Calculated minimum direct gaps of crystals that contain oxygen

Calculations with PBEsol+U in VASP 6.6.1 have now been completed for 12 crystals that contain oxygen, and the table presents the resulting minimum direct gaps. The geometries were not relaxed in the present calculations. They had been relaxed earlier with r2SCAN. The mean atomic mass listed in the table is not a result of the calculations but follows directly from the chemical formula.

| crystal | minimum direct gap (eV) | mean atomic mass (u) |
|---|---|---|
| LuAl2BiO6 (P4/mmm) | 3.1 | 53 |
| RbCuO (I4/mmm) | 1.6 | 55 |
| MnCO3 (R-3c) | 4.3 | 23 |
| TiSi2GeO8 (P3m1) | 4.7 | 25 |
| HfPbBi2O6 (Pmm2) | 1.1 | 90 |
| Li2PdO2 (Immm) | 1.7 | 30 |
| Mg2ZnO3 (P-3m1) | 3.4 | 27 |
| Sr2TiSnO6 (Fm-3m) | 3.4 | 44 |
| Ba2TiSnO6 (Fm-3m) | 3.0 | 54 |
| Ca2TiSnO6 (Fm-3m) | 3.5 | 34 |
| Sr2HfTiO6 (Amm2) | 3.3 | 50 |
| ZnGa2O4 (spinel) | 2.9 | 38 |

- Among all entries, the minimum direct gap is largest for TiSi2GeO8, with 4.7 eV, and smallest for HfPbBi2O6, with 1.1 eV.
- Where the minimum direct gap is larger, the mean atomic mass is usually lower.
- The comparison of Sr2HfTiO6 with Li2PdO2 runs against this tendency. Although the minimum direct gap of Sr2HfTiO6 is larger, at 3.3 eV compared with 1.7 eV, its mean atomic mass of 50 u is higher than the 30 u of Li2PdO2.
- A similar departure is observed when LuAl2BiO6 is compared with ZnGa2O4. The minimum direct gap is larger for LuAl2BiO6 (3.1 eV) than for ZnGa2O4 (2.9 eV), whereas the mean atomic mass of LuAl2BiO6 (53 u) is higher than that of ZnGa2O4 (38 u).
- In the series Ca2TiSnO6 3.5 eV, Sr2TiSnO6 3.4 eV, Ba2TiSnO6 3.0 eV, only one element changes, moving down a single group of the periodic table, and the minimum direct gap falls at each step.